## Lead-doped crystals: calculated maximum gap near the Fermi level, change in volume per atom and distance to the site's neighbours

The table lists the maximum gap near the Fermi level, change in volume per atom and distance to the site's neighbours of 16 lead-doped crystals, calculated with r2SCAN in the unnamed plane-wave code.

<table>
<tr><th>crystal</th><th>crystal structure</th><th>defect</th><th>max. gap near the Fermi level (eV)</th><th>change in volume (%)</th><th>mean distance to neighbours (Å)</th></tr>
<tr><td>Ca2NbBiO6</td><td>Amm2</td><td>Pb-doped, cell of 40 atoms</td><td>3.447</td><td>-0.65</td><td>2.584</td></tr>
<tr><td>ScB3O6</td><td>C2</td><td>Pb-doped, cell of 40 atoms</td><td>3.118</td><td>1.85</td><td>2.336</td></tr>
<tr><td>LiTaO3</td><td>R3c</td><td>Pb-doped, cell of 40 atoms</td><td>3.085</td><td>1.69</td><td>2.135</td></tr>
<tr><td>LaBi2IO4</td><td>P4/mmm</td><td>Pb-doped, cell of 32 atoms</td><td>1.746</td><td>1.26</td><td>2.385</td></tr>
<tr><td>Sc2O3</td><td>C2/m</td><td>Pb-doped, cell of 30 atoms</td><td>1.553</td><td>3.18</td><td>2.316</td></tr>
<tr><td>Zn2AlCuS4</td><td>I-42m</td><td>Pb-doped, cell of 40 atoms</td><td>1.480</td><td>2.77</td><td>2.661</td></tr>
<tr><td>Ga2S3</td><td>Cc</td><td>Pb-doped, cell of 30 atoms</td><td>1.331</td><td>3.82</td><td>2.679</td></tr>
<tr><td>ZnTe</td><td>wurtzite</td><td>Pb-doped, cell of 36 atoms</td><td>1.217</td><td>3.09</td><td>3.050</td></tr>
<tr><td>AlGa2P3</td><td>P3m1</td><td>Pb-doped, cell of 36 atoms</td><td>1.035</td><td>2.51</td><td>2.663</td></tr>
<tr><td>Al2Ga2As3P</td><td>P-4m2</td><td>Pb-doped, +0.5% biaxial strain in the (001) plane, cell of 32 atoms</td><td>0.777</td><td>1.79</td><td>2.732</td></tr>
<tr><td>NbAu3Te4</td><td>P-43m</td><td>Pb-doped, cell of 32 atoms</td><td>0.756</td><td>6.41</td><td>3.054</td></tr>
<tr><td>Mg2C</td><td>antifluorite</td><td>Pb-doped, cell of 48 atoms</td><td>0.673</td><td>2.86</td><td>2.603</td></tr>
<tr><td>Cu3AsS4</td><td>Pmn2_1</td><td>Pb-doped, cell of 32 atoms</td><td>0.594</td><td>5.11</td><td>2.808</td></tr>
<tr><td>Zn2GaAgSe4</td><td>I-42m</td><td>Pb-doped, cell of 32 atoms</td><td>0.569</td><td>2.99</td><td>2.772</td></tr>
<tr><td>GaInCuAgSe4</td><td>I-4</td><td>Pb-doped, cell of 32 atoms</td><td>0.441</td><td>5.24</td><td>2.907</td></tr>
<tr><td>CaP</td><td>P-62m</td><td>Pb-doped, cell of 36 atoms</td><td>0.216</td><td>2.48</td><td>2.593</td></tr>
</table>

- The largest distance to the site's neighbours belongs to Pb-doped NbAu3Te4 (3.054 Å). The smallest belongs to Pb-doped LiTaO3 (2.135 Å).
- In general, the change in volume per atom is larger where the distance to the site's neighbours is larger.
- The tendency fails for Pb-doped Al2Ga2As3P and Pb-doped Sc2O3. Although Pb-doped Al2Ga2As3P has the larger distance to the site's neighbours, 2.732 Å against 2.316 Å, its change in volume per atom of 1.79 % is smaller than the 3.18 % of Pb-doped Sc2O3.